### Crystals that contain nitrogen compared by minimum optical phonon frequency, bulk modulus, maximum zone-centre phonon frequency without LO shift and Young's modulus

We calculated the minimum optical phonon frequency, bulk modulus, maximum zone-centre phonon frequency without LO shift and Young's modulus of 6 crystals that contain nitrogen with PET-OMat-S, using UPET, and collect the values below.

```
crystal           min. optical phonon at Γ (cm⁻¹)  bulk modulus (GPa)  max. phonon at Γ, no LO shift (cm⁻¹)  Young's modulus (GPa)
Zr6C5N (C2/m)                                 169              217.90                                635.16                 384.98
Zr4TiN5 (R-3m)                                102              239.94                                523.34                 341.31
Zr3Hf2MoN6 (Cm)                               128              249.90                                632.85                 350.40
Ti5C2N3 (I4/mmm)                              169              251.06                                621.31                 436.67
VCo2N3 (P-3m1)                               −226              267.16                                527.06                 208.46
TaMoN2 (P4/mmm)                              −327              325.54                                419.95                 230.82
```

Crystals that contain zirconium (3 in the table) reach a mean minimum optical phonon frequency of 133 cm⁻¹, compared with −128 cm⁻¹ for the rest. As the Young's modulus grows, the minimum optical phonon frequency tends to grow with it, though not in every case. TaMoN2 and VCo2N3 go against this tendency. TaMoN2 has the higher Young's modulus (230.82 GPa against 208.46 GPa), yet its minimum optical phonon frequency, −327 cm⁻¹, is lower than that of VCo2N3, −226 cm⁻¹.

Imaginary phonon frequencies appear in the table with a minus sign. A structure that has one is not stable in the form computed here.